**Crystals that contain oxygen and their effective electron mass and band gap**

For 8 crystals that contain oxygen, the table gives the effective electron mass and band gap. These values come from calculations with r2SCAN, carried out in GPAW 26.7.0.

```
crystal,structure,electron mass (mₑ),band gap (eV)
HfTiSi2O8,Immm,0.9,1.86
K2PO3F,Pnma,0.5,5.38
KCuO,I4/mmm,0.6,1.64
Ta2NbTl3B2O12,Amm2,0.7,2.34
SiO2,I-42d,0.5,6.60
In2O3,P3_121,0.1,0.83
Mg7ZnO8,P2/m,0.4,4.72
MgGe3O7,C2,0.3,3.57
```

The largest band gap in the table belongs to SiO2, at 6.60 eV, and the smallest to In2O3, at 0.83 eV. We see no systematic link between the band gap and the effective electron mass among these crystals.